**Formation energy and band gap of crystals that contain antimony**

Listed below are formation energy and band gap for 20 crystals that contain antimony. None of the values is measured, since all come from AM05 calculations in Quantum ESPRESSO. Not every crystal considered here is known to be producible. Calculations of this type cannot decide that question, and some of the crystals exist only in theory.

| crystal | formation energy (eV/atom) | band gap (eV) |
|---|---|---|
| Ca2SbI (P3m1) | -1.235 | 1.644 |
| VRuSb (half-Heusler) | -0.176 | 0.157 |
| In4SbAsP2 (P-42m) | -0.150 | 0.000 |
| VFeSb (half-Heusler) | -0.240 | 0.315 |
| Ga4SbAsP2 (P-42m) | -0.272 | 0.291 |
| AlGaInSb3 (P3m1) | -0.087 | 0.000 |
| Ir2Sb (antifluorite) | 0.228 | 0.000 |
| LiYRhSb (F-43m) | -0.839 | 0.850 |
| Al4SbAs3 (P3m1) | -0.288 | 0.581 |
| BaLiSb (P-6m2) | -0.886 | 0.635 |
| AlGaIn2Sb3As (Amm2) | -0.124 | 0.000 |
| ZrCoSb (half-Heusler) | -0.786 | 1.094 |
| Ca3SbAs (Pm-3m) | -0.882 | 0.396 |
| BaCaLi2Sb2 (P-3m1) | -0.941 | 0.234 |
| Ta3Sb (Pm-3n) | -0.158 | 0.000 |
| LiScRhSb (F-43m) | -0.864 | 0.956 |
| Ta6AuSb (Pm-3) | -0.073 | 0.000 |
| In3Sb2As (I-4m2) | -0.117 | 0.000 |
| Zn3SbAs (Pm-3m) | 0.441 | 0.000 |
| GaInSbAs (R3m) | -0.180 | 0.000 |

- In most cases, a higher formation energy goes with a smaller band gap.
- ZrCoSb runs against this tendency when compared with BaCaLi2Sb2. Its formation energy is higher, with -0.786 eV/atom as opposed to -0.941 eV/atom. Its band gap, however, is larger, with 1.094 eV as opposed to 0.234 eV.
- The 5 crystals that contain indium have a mean band gap of 0.000 eV. The remaining crystals average 0.477 eV.